**Calculated surface energy and mean nearest-neighbour distance of films that contain molybdenum**

This table gives calculated values of surface energy and mean nearest-neighbour distance for 7 films that contain molybdenum. The calculations were done with PBE in the unnamed code.

| crystal | crystal structure | film | surface energy (J/m²) | mean nearest-neighbour distance (Å) |
|---|---|---|---|---|
| AlWMo2N4(010) | Cm | 7.7 Å | 1.3 | 1.924 |
| HfMoN2(11-20) | P-6m2 | 9.1 Å | 1.3 | 2.054 |
| VWMoSi6(100) | Fmm2 | 4.5 Å | 2.1 | 2.499 |
| MoSiGe(100) | Pmn2_1 | 5.1 Å | 1.9 | 2.523 |
| WMoSi4(100) | Cmmm | 4.6 Å | 2.2 | 2.533 |
| W3MoSi8(010) | Cmmm | 11.8 Å | 2.5 | 2.567 |
| TaWMo2(010) | Cmm2 | 9.1 Å | 2.8 | 2.717 |

The mean nearest-neighbour distance and the surface energy tend to rise together in this table, although not without exception. Compare MoSiGe(100) with VWMoSi6(100). Although MoSiGe(100) has the larger mean nearest-neighbour distance of the two (2.523 Å and 2.499 Å), its surface energy of 1.9 J/m² is lower than the 2.1 J/m² of VWMoSi6(100).